Calculations with rev-vdW-DF2 in VASP 6.6.1 gave the densities of states near the Fermi level of 12 crystals that contain germanium. The table shows the results. Before these calculations, the structures were relaxed with a different method, PBE. Unlike the other columns, the mean atomic mass is not computed. It is fixed by the formula.

```
crystal           DOS within 0.2 eV of the Fermi level (states/eV per atom)  mean atomic mass (u)
Si2Ge3C3 (P3m1)                                                        0.20                    39
CoNiSiGe (P2_1)                                                        0.47                    55
Ni3PdSi3Ge (Pm)                                                        0.30                    55
Co3PdSi3Ge (Pm)                                                        0.36                    55
FeGe (P6/mmm)                                                          0.82                    64
Si3Ge5Sn2 (R3m)                                                        0.07                    68
Ge7Sn3 (Cm)                                                            0.09                    86
RhGe (Pnma)                                                            0.50                    88
W3Si4Ge2 (Fmm2)                                                        0.14                    90
Ge3Pb (R3m)                                                            0.17                   106
Ge7Pb3 (Cm)                                                            0.13                   113
HfPtGe2 (Pmn2_1)                                                       0.39                   130
```

The density of states near the Fermi level ranges from 0.07 states/eV per atom for Si3Ge5Sn2 to 0.82 states/eV per atom for FeGe. The mean atomic mass and the density of states near the Fermi level appear unrelated in this table.